# Results for crystals of space group R-3m: elastic constant C13, density, shear modulus and volume per atom

Calculations with PBEsol in VASP yield the elastic constant C13, density, shear modulus and volume per atom of the 16 crystals of space group R-3m in the table.

```
crystal,C13 (GPa),density (g/cm³),shear modulus (GPa),volume per atom (Å³)
MgHgO2,58.3,8.00,28,13.33
Zr2CO,144.0,7.07,123,12.35
InAlN2,93.6,6.76,135,10.42
Mg2Ni3N,86.2,5.80,56,11.40
ScInCu2O4,109.4,5.55,42,13.13
KCoO2,73.6,4.97,85,10.86
NaCu3O2,61.9,4.75,7,14.30
VAlC2,156.6,4.67,153,9.06
BaSrMn2F12,35.8,4.52,26,12.91
ZrSi5N8,120.2,4.42,183,9.23
BaHgS2,25.2,4.35,3,38.35
CsLuCl4,20.2,4.23,8,29.44
Ca2AsI,19.2,3.92,21,29.89
BaMgC2O6,42.8,3.90,35,12.00
BaMgS2,40.5,3.89,26,24.10
K4HgP2,8.5,2.85,9,34.90
```

At the extremes of elastic constant C13 stand VAlC2 with 156.6 GPa and K4HgP2 with 8.5 GPa. Where the shear modulus is higher, the elastic constant C13 is mostly higher too. The tendency does not hold for BaSrMn2F12 and NaCu3O2: the shear modulus of BaSrMn2F12 is higher (26 GPa against 7 GPa), but its elastic constant C13, 35.8 GPa, is lower than that of NaCu3O2, 61.9 GPa.